**Young's modulus, effective electron mass, density and Poisson's ratio calculated for crystals that contain tellurium**

For 11 crystals that contain tellurium, the Young's modulus, effective electron mass, density and Poisson's ratio were computed at the PBE level with CP2K 2026.2. The results are collected in the table.

\begin{tabular}{lrrrr}
\hline
crystal & Young's modulus (GPa) & electron mass (mₑ) & density (g/cm³) & Poisson's ratio \\
\hline
LiYTe2 (R3m) & 9.40 & 2.4 & 3.9 & 0.41 \\
Li3NbTeS3 (R3m) & 15.27 & 1.7 & 2.3 & 0.25 \\
Li3NbTe2S2 (Cmm2) & 14.75 & 1.3 & 2.8 & 0.26 \\
Li3NbTe3S (R3m) & 14.25 & 1.3 & 3.2 & 0.26 \\
Li3NbTe4 (P-43m) & 12.31 & 1.2 & 3.6 & 0.26 \\
Y2Te2S (P-6m2) & 43.04 & 0.8 & 4.5 & 0.35 \\
TiRuTe (half-Heusler) & 137.33 & 0.6 & 7.8 & 0.34 \\
Y2Te2O (P-6m2) & 55.53 & 0.5 & 5.3 & 0.34 \\
MgTe (zinc blende) & 41.52 & 0.2 & 3.6 & 0.29 \\
SnPb4Te5 (I4/mmm) & 62.60 & 0.1 & 7.5 & 0.23 \\
ZnCdTe2 (R3m) & 44.90 & 0.1 & 5.4 & 0.31 \\
\hline
\end{tabular}

The Young's modulus ranges from 9.40 GPa for LiYTe2 to 137.33 GPa for TiRuTe. Where the effective electron mass is larger, the Young's modulus is, as a rule, lower. This tendency is not followed by Li3NbTeS3 and Li3NbTe4. Although Li3NbTeS3 has the larger effective electron mass (1.7 mₑ against 1.2 mₑ), its Young's modulus is higher (15.27 GPa against 12.31 GPa). Also inconsistent with the tendency are the values for TiRuTe and ZnCdTe2. The Young's modulus of TiRuTe is higher (137.33 GPa against 44.90 GPa), even though TiRuTe has the larger effective electron mass (0.6 mₑ against 0.1 mₑ). A mean Young's modulus of 13.20 GPa is found for the 5 crystals that contain lithium, compared with 64.15 GPa for the remainder.

The volumes calculated with PBE are as a rule slightly larger than measured, which makes the densities slightly too low.